The table below gathers 14 crystals that contain germanium and gives their product of resistivity and mean free path and maximum zone-centre phonon frequency without LO shift, all calculated with PBEsol in the unnamed code.

```
crystal                resistivity × mean free path (×10⁻¹⁶ Ω m²)  max. phonon at Γ, no LO shift (cm⁻¹)
SrZnCuGe2 (I-4m2)                                          18.404                                 224.8
Ru2Ge3 (I4/mmm)                                            11.573                                 238.1
TaWGe (P3m1)                                               13.362                                 251.1
PtSiGe (half-Heusler)                                       8.743                                 256.2
La2SiGe (Amm2)                                             16.660                                 262.6
TiRuGe (P4/nmm)                                            20.545                                 269.6
ZrWGe2 (P-6m2)                                             10.323                                 271.1
LaRu2Ge2 (I4/mmm)                                          16.284                                 288.3
SrMgGe (P-6m2)                                             37.889                                 289.0
Ni3Ge (Cu3Au type)                                         25.416                                 298.9
TiRu2Ge (P4/mmm)                                           22.201                                 316.3
Ta2Si3Ge (Amm2)                                            13.040                                 339.0
BaAlGe (P-6m2)                                             20.449                                 340.6
PdSiGe (P4/nmm)                                             7.696                                 408.7
```

The maximum zone-centre phonon frequency without LO shift and the product of resistivity and mean free path show no clear connection in this table. A near tie in maximum zone-centre phonon frequency without LO shift (288.3 cm⁻¹ for LaRu2Ge2, 289.0 cm⁻¹ for SrMgGe) does not carry over to the product of resistivity and mean free path, which is 16.284 ×10⁻¹⁶ Ω m² for LaRu2Ge2 and 37.889 ×10⁻¹⁶ Ω m² for SrMgGe.